Computed minimum direct gaps of crystals that contain selenium

For 19 crystals that contain selenium, we calculated the minimum direct gaps with HSE06@PBE in GPAW 26.7.0, and the results are collected below. The geometries used here come from an earlier relaxation with r2SCAN. The mean atomic mass was worked out from the formula of each crystal, not from the calculations.

| crystal | minimum direct gap (eV) | mean atomic mass (u) |
|---|---|---|
| ZnCd2TeSe2 (P3m1) | 1.311 | 96.0 |
| Zn2BeCdTe2Se2 (Cmm2) | 1.991 | 83.2 |
| Pb3SeS2 (I4/mmm) | 0.729 | 127.4 |
| Zn2CdSe3 (Cmc2_1) | 1.964 | 80.0 |
| Zn2CdSeS2 (I-4m2) | 2.300 | 64.4 |
| Pb3TeSe2 (C2/c) | 0.841 | 151.2 |
| SrGa2Se4 (Cccm) | 2.846 | 77.6 |
| CdHg5Se6 (P1) | 1.464 | 132.4 |
| Pb2TeSe (C2/m) | 0.905 | 155.2 |
| Zn3HgSe2S2 (Pmm2) | 1.625 | 77.3 |
| SnSe2 (Fd-3m) | 1.167 | 92.2 |
| Li2Se (antifluorite) | 4.352 | 31.0 |
| RbSe3Cl (R3m) | 2.096 | 71.6 |
| AlGaSe3 (C2/m) | 1.084 | 66.7 |
| Re2MoSe4 (P1) | 1.835 | 112.0 |
| Hg2Pb6Se5S3 (Pm) | 1.432 | 133.5 |
| Pb2TeSe (Pm) | 0.835 | 155.2 |
| Na4SeS (P4/mmm) | 3.158 | 33.8 |
| SnSe2O6 (Pa-3) | 4.732 | 41.4 |

SnSe2O6 has the largest minimum direct gap in the table, at 4.732 eV, while Pb3SeS2 has the smallest minimum direct gap, at 0.729 eV. A larger minimum direct gap tends to go with a lower mean atomic mass, although not in every case.

One exception is Re2MoSe4 against AlGaSe3: Re2MoSe4 has the larger minimum direct gap (1.835 eV against 1.084 eV), yet its mean atomic mass is higher, at 112.0 u compared with 66.7 u. Averaged over the 5 entries that contain lead, the minimum direct gap comes to 0.948 eV, against 2.280 eV for the remaining crystals.